**A computational survey of maximum gap near the Fermi level and outward shift of the neighbours in phosphorus vacancies in crystals that contain phosphorus**

For 9 phosphorus vacancies in crystals that contain phosphorus, the maximum gap near the Fermi level and outward shift of the neighbours given below were computed with the unnamed code at the PBEsol level.

| crystal | crystal structure | defect | max. gap near the Fermi level (eV) | mean outward shift of neighbours (Å) |
|---|---|---|---|---|
| Al6GaP7 | Cm | P vacancy (site 1 of 7), cell of 41 atoms | 1.211 | −0.234 |
| Al7AsP6 | Cm | P vacancy (site 4 of 6), cell of 41 atoms | 1.076 | −0.232 |
| Al3GaP4 | P-43m | P vacancy, cell of 31 atoms | 1.007 | −0.208 |
| AlGa2In2P5 | Cm | P vacancy (next to 2 Ga and 2 In), cell of 29 atoms | 0.947 | −0.190 |
| Al2In2AsP3 | Cm | P vacancy (next to 1 Al and 3 In), +0.5% biaxial strain in the (001) plane, cell of 47 atoms | 0.754 | −0.216 |
| Al4AsP3 | Amm2 | P vacancy (site 1 of 2), cell of 31 atoms | 0.703 | −0.160 |
| Ga5AsP4 | Cm | P vacancy (site 4 of 4), cell of 29 atoms | 0.565 | −0.187 |
| SrCaCd4P4 | C2/m | P vacancy (next to 2 Ca, 4 Cd and 1 Sr), cell of 29 atoms | 0.526 | −0.074 |
| Ga2In4As3P3 | Cm | P vacancy (site 3 of 3), cell of 35 atoms | 0.210 | −0.129 |

Of all entries, the P vacancy in SrCaCd4P4 shows the largest outward shift of the neighbours, −0.074 Å, whereas the outward shift of the neighbours of the P vacancy in Al6GaP7, −0.234 Å, is the smallest. The outward shift of the neighbours generally runs counter to the maximum gap near the Fermi level, being smaller in crystals whose maximum gap near the Fermi level is larger. One departure from the trend concerns the P vacancy in Al3GaP4 and the P vacancy in Al2In2AsP3: the maximum gap near the Fermi level of the P vacancy in Al3GaP4 is larger (1.007 eV versus 0.754 eV), yet its outward shift of the neighbours (−0.208 Å) is larger than that of the P vacancy in Al2In2AsP3 (−0.216 Å).